### Worked example: volume per atom and band gap of crystals that contain strontium

In this example, 17 crystals that contain strontium are compared. Their volume per atom and band gap were calculated with r2SCAN+rVV10, using VASP 6.6.1. Unlike the other values, the mean atomic mass is not a calculated result. It is taken from the formula. Calculations like these are not able to show that every one of these crystals can be made. A number of them exist only on paper.

```
crystal    structure  mean atomic mass (u)  volume per atom (Å³)  band gap (eV)
SrAl2B2O7        R32                    23                  13.9            5.1
BaSrHf2O6     P4/mmm                    68                  14.0            4.2
BaSrHf2O6       Cmmm                    68                  14.0            4.2
SrCaZr2O6     P4/mmm                    41                  14.0            3.9
BaSrZr2O6     P4/mmm                    50                  14.5            3.8
BaSrTi2O6       P4mm                    42                  12.3            2.2
SrTiO3          P4mm                    37                  11.9            2.2
BaSrTi2O6      Fm-3m                    42                  12.3            2.2
BaSrTi2O6     P4/mmm                    42                  12.3            2.2
SrPbO2        Pmc2_1                    82                  17.5            1.7
SrMgSe2       P4/mmm                    67                  26.1            1.5
SrAlSiH         P3m1                    36                  18.9            0.9
SrCdO2        P4/mmm                    58                  15.6            0.0
Sr2N            R-3m                    63                  29.5            0.0
SrRu2As2      I4/mmm                    88                  19.6            0.0
SrRh2Ge2      I4/mmm                    88                  18.9            0.0
SrRh2P2       I4/mmm                    71                  18.3            0.0
```

As a rule, crystals with a larger volume per atom are seen to have a smaller band gap, although there are exceptions. An exception to this tendency is formed by BaSrHf2O6 (P4/mmm) and SrTiO3. The volume per atom of BaSrHf2O6 (P4/mmm) is larger (14.0 Å³ against 11.9 Å³), yet its band gap (4.2 eV) is larger than that of SrTiO3 (2.2 eV).